Each row is one of 15 point defects in crystals that contain aluminium. The columns hold substitution energy and change in volume per atom. The values come from PBEsol calculations run in VASP 6.6.1.

| crystal | crystal structure | defect | substitution energy (eV) | change in volume (%) |
|---|---|---|---|---|
| VAlC2 | R3m | Ga-doped, cell of 28 atoms | 0.9 | 0.2 |
| Al4RhRu3 | Im-3m | Cu-doped, cell of 32 atoms | 1.3 | −0.1 |
| TiTaAlC | P-3m1 | In-doped, cell of 32 atoms | 0.3 | 1.0 |
| ScZnAlO4 | R3m | Cu-doped, cell of 28 atoms | 2.6 | −0.2 |
| TiNbAl6 | Cmmm | V-doped, cell of 32 atoms | 0.6 | −1.0 |
| Al2Ru | Fddd | Cd-doped, cell of 24 atoms | 2.2 | 1.7 |
| ScAl2InN4 | I-4 | Sn-doped, −1% biaxial strain in the (001) plane, cell of 32 atoms | 1.3 | 0.5 |
| TiTa3Al2C2 | P3m1 | N-doped, cell of 32 atoms | −0.7 | −0.3 |
| AlGaPN | P3m1 | Fe-doped, cell of 36 atoms | 1.5 | −0.8 |
| ScAlN2 | R-3m | C-doped, cell of 28 atoms | 4.3 | 0.9 |
| Al3NiPtRh | Amm2 | Ag-doped, cell of 24 atoms | 1.2 | 2.4 |
| AlIn2N3 | P3m1 | Pb-doped, cell of 36 atoms | 3.8 | 3.0 |
| Al10WMo | P312 | In-doped, cell of 36 atoms | 1.1 | 1.3 |
| Al2GaN3 | I4/mmm | O-doped, cell of 30 atoms | −0.8 | 1.9 |
| InAlN2 | I-42d | Pb-doped, +1.2% biaxial strain in the (001) plane, cell of 32 atoms | 2.1 | 1.1 |

The substitution energy ranges from −0.8 eV for O-doped Al2GaN3 to 4.3 eV for C-doped ScAlN2. Knowing the substitution energy of a crystal here says little about its change in volume per atom. For the 3 crystals that contain titanium, the substitution energy averages 0.1 eV. For all others it averages 1.8 eV.

All defects are neutral. Their energies refer to atoms exchanged with the pure elements.